**Band gaps in a set of crystals that contain zinc**

We calculated the band gaps of 12 crystals that contain zinc with WC, using Quantum ESPRESSO, and the results are collected in the table. The structures used here were not relaxed with the same method. They had been relaxed earlier with PBEsol. Unlike the other columns, the mean atomic mass needs no calculation beyond the chemical formula.

| crystal | band gap (eV) | mean atomic mass (u) |
|---|---|---|
| ZnPb2H6 (I4/mmm) | 0.00 | 54 |
| MgZn2O3 (C2) | 1.38 | 34 |
| Zn4Cu2AuPt (Pmmm) | 0.00 | 98 |
| SrZn2Sb2 (P-3m1) | 0.00 | 92 |
| ZnFe2Co4Si (R-3m) | 0.00 | 55 |
| ZnHg3S4 (P-43m) | 0.00 | 99 |
| ZnTe (wurtzite) | 1.28 | 96 |
| Sc3Zn2GaO8 (R-3m) | 2.91 | 33 |
| Mg3ZnSeS3 (Amm2) | 0.89 | 39 |
| ZnWO4 (P2/c) | 2.82 | 52 |
| Mg3Zn5O8 (Cm) | 1.43 | 33 |
| Mg3ZnSe4 (Cmmm) | 0.36 | 57 |

On the whole, crystals with a higher mean atomic mass have a smaller band gap, though there are exceptions. The tendency does not always hold. For ZnTe the mean atomic mass is 96 u, for ZnPb2H6 it is 54 u. The band gap of ZnTe is 1.28 eV, which is larger than the 0.00 eV of ZnPb2H6. The mean band gap is 2.13 eV for the 4 crystals that contain oxygen and 0.32 eV for all the others.